**Crystals of four elements: minimum direct gap, effective hole mass and effective electron mass**

Calculations with PBEsol+D3(BJ) in GPAW 26.7.0 gave the minimum direct gap, effective hole mass and effective electron mass listed here for 8 crystals of four elements. Before these calculations, all structures had been relaxed with r2SCAN+D3(BJ). These results do not establish that every listed crystal can be synthesized. Some are known only from calculations.

| crystal | minimum direct gap (eV) | hole mass (mₑ) | electron mass (mₑ) |
|---|---|---|---|
| Ga8Te2Se3S3 (Cm) | 0.86 | 0.3 | 0.162 |
| Zn3Bi2S2Cl8 (C2/m) | 2.69 | 1.4 | 0.701 |
| Al8Te2Se3S3 (Cm) | 1.17 | 0.7 | 0.447 |
| Bi3SbTe4S2 (Cm) | 0.35 | 0.2 | 0.125 |
| In8Te2Se3S3 (Cm) | 0.35 | 0.2 | 0.088 |
| Cd3Bi2S2Cl8 (C2/m) | 2.67 | 1.7 | 0.758 |
| GeSn2Se5S (Cm) | 0.52 | 0.9 | 0.341 |
| AgBiSCl2 (Cmcm) | 0.87 | 0.8 | 0.341 |

The effective hole mass and the effective electron mass tend to rise together: a larger effective hole mass usually goes with a larger effective electron mass. GeSn2Se5S departs from this pattern relative to Al8Te2Se3S3. Its effective hole mass is larger, 0.9 mₑ against 0.7 mₑ, while its effective electron mass is smaller, 0.341 mₑ against 0.447 mₑ. Of the crystals, 4 contain tellurium. Their mean effective hole mass is 0.3 mₑ, compared with 1.2 mₑ for the remainder.